**Crystals of space group Pmm2 that contain phosphorus: shear modulus, lattice parameter a and transverse speed of sound**

For 10 crystals of space group Pmm2 that contain phosphorus, shear modulus, lattice parameter a and transverse speed of sound were calculated with PET-MAD-S 1.6 using UPET. The results are listed below.

```
crystal     shear modulus (GPa)   a (Å)  transverse speed of sound (km/s)
Ba2Li2AsP                 23.67  4.4744                             2.388
AlGa3Bi3P                 29.11  4.3166                             2.126
Sr2Li2AsP                 27.07  4.2835                             2.780
Ga2InSbAsP                32.73  4.0994                             2.499
Ca2Li2AsP                 30.68  4.0163                             3.379
GaIn2AuP4                 22.35  4.0135                             2.002
Ga4SbAsP2                 41.13  3.9994                             2.903
Al5InP6                   43.75  3.9174                             3.933
B4SbAsP2                 123.32  3.3589                             5.171
TaVP2                    117.42  3.2082                             3.740
```

Crystals with a higher shear modulus mostly have a higher transverse speed of sound as well. The tendency does not hold for AlGa3Bi3P and Ba2Li2AsP. With shear modulus values of 29.11 GPa and 23.67 GPa, the transverse speed of sound of AlGa3Bi3P is lower: 2.126 km/s against 2.388 km/s. The highest transverse speed of sound in the table belongs to B4SbAsP2 at 5.171 km/s, the lowest to GaIn2AuP4 at 2.002 km/s.